For this report, the density of states near the Fermi level and substitution energy of 8 point defects in crystals that contain niobium were calculated with r2SCAN using VASP, and the results are collected in the following table.

| crystal | crystal structure | defect | DOS within 0.4 eV of the Fermi level (states/eV per atom) | substitution energy (eV) |
|---|---|---|---|---|
| NbSiAs | P4/nmm | Al-doped, cell of 24 atoms | 0.25 | 0.891 |
| TaNbN2 | Imm2 | O-doped, cell of 32 atoms | 0.08 | -0.841 |
| NbW2 | cubic Laves | Y-doped, cell of 24 atoms | 0.74 | 0.001 |
| NbWMo | P3m1 | Zr-doped, cell of 27 atoms | 0.51 | 0.586 |
| TiNbB2 | Amm2 | Mg-doped, cell of 28 atoms | 0.37 | 2.650 |
| TaNb3Al12 | P2/m | Ge-doped, cell of 32 atoms | 0.19 | 0.744 |
| NbPt2Si3 | Pmc2_1 | Ti-doped, cell of 24 atoms | 0.33 | 0.176 |
| NbN | NiAs type | Pd-doped, cell of 36 atoms | 0.21 | 4.079 |

Of all the crystals in the table, Pd-doped NbN has the highest substitution energy at 4.079 eV, while O-doped TaNbN2 has the lowest substitution energy at -0.841 eV. Comparing the density of states near the Fermi level with the substitution energy, no clear relation between the two can be seen for these crystals. It is assumed that the defects are neutral, and the energies correspond to exchanging atoms with the pure elements.